Point defects in crystals that contain selenium: calculated maximum shift of a host atom and defect formation energy

Using VASP at the rev-vdW-DF2 level, I obtained the maximum shift of a host atom and defect formation energy for 12 point defects in crystals that contain selenium, as tabulated below.

```
crystal,crystal structure,defect,max. shift of a host atom (Å),defect formation energy (eV)
Sb6Te7Se2,C2/m,"Sb interstitial, cell of 31 atoms",1.090,1.7
MoSe2,P6_3/mmc,"Mo vacancy, +3.6% biaxial strain in the (0001) plane, cell of 23 atoms",0.028,5.0
PdPtSe2S2,P-1,"S-on-Se antisite (next to 2 Pd and 1 Se), cell of 24 atoms",0.062,-0.2
Mo2SeS3,P-6m2,"S vacancy (site 1 of 3), cell of 35 atoms",0.084,3.3
PtSnSe4,P2/m,"Pt vacancy, cell of 23 atoms",0.538,2.6
WMoTe3Se,P3m1,"Mo-on-Se antisite, cell of 24 atoms",0.130,4.8
In2TeSe,P3m1,"Se vacancy (site 2 of 2), cell of 31 atoms",0.236,2.5
MgIn2Se4,R-3m,"Se vacancy (3-fold site), cell of 27 atoms",0.956,2.2
GeSb2Te2Se2,R3m,"Ge-on-Sb antisite (next to 3 Sb and 3 Te), cell of 28 atoms",0.276,0.1
NbBSe,R-3m,"Se vacancy, cell of 23 atoms",0.047,2.4
HfTiSe2S2,P2/m,"Se-on-S antisite, cell of 24 atoms",0.040,0.5
TaMo3Se4S4,P3m1,"Mo-on-Se antisite (site 2 of 4), cell of 36 atoms",0.244,4.3
```

The maximum shift of a host atom ranges from 0.028 Å for the Mo vacancy in MoSe2 to 1.090 Å for the Sb interstitial in Sb6Te7Se2. In these data, knowing the maximum shift of a host atom of a crystal says little about its defect formation energy.

All defects are neutral, and their energies refer to atoms exchanged with the pure elements.